This table holds calculated values of the volume per atom and minimum direct gap for 9 crystals that contain nitrogen. The calculations were done in VASP at the MS2 level. The mean atomic mass follows from the formula and does not depend on the calculations.

| crystal | structure | volume per atom (Å³) | minimum direct gap (eV) | mean atomic mass (u) |
|---|---|---|---|---|
| AlGa5P2N4 | Cm | 13.67 | 0.16 | 41.13 |
| ScN | P6_3/mmc | 13.54 | 1.48 | 29.48 |
| GaInN2 | R3m | 13.41 | 0.19 | 53.14 |
| GaBPN | Pmn2_1 | 11.55 | 2.01 | 31.38 |
| GaN | zinc blende | 11.15 | 1.89 | 41.87 |
| GaAl3N4 | P-43m | 10.57 | 3.73 | 25.84 |
| Si3N4 | P6_3/m | 10.38 | 5.03 | 20.04 |
| AlN | wurtzite | 10.36 | 4.65 | 20.49 |
| Si3N4 | I-43d | 9.52 | 4.69 | 20.04 |

There is a general tendency for the minimum direct gap to be smaller in crystals whose volume per atom is larger. An exception appears with ScN and GaInN2. The minimum direct gap of ScN is larger (1.48 eV, against 0.19 eV for GaInN2), even though ScN has the larger volume per atom (13.54 Å³, against 13.41 Å³). Among these crystals, AlGa5P2N4 has the largest volume per atom, at 13.67 Å³, and Si3N4 (I-43d) the smallest volume per atom, at 9.52 Å³.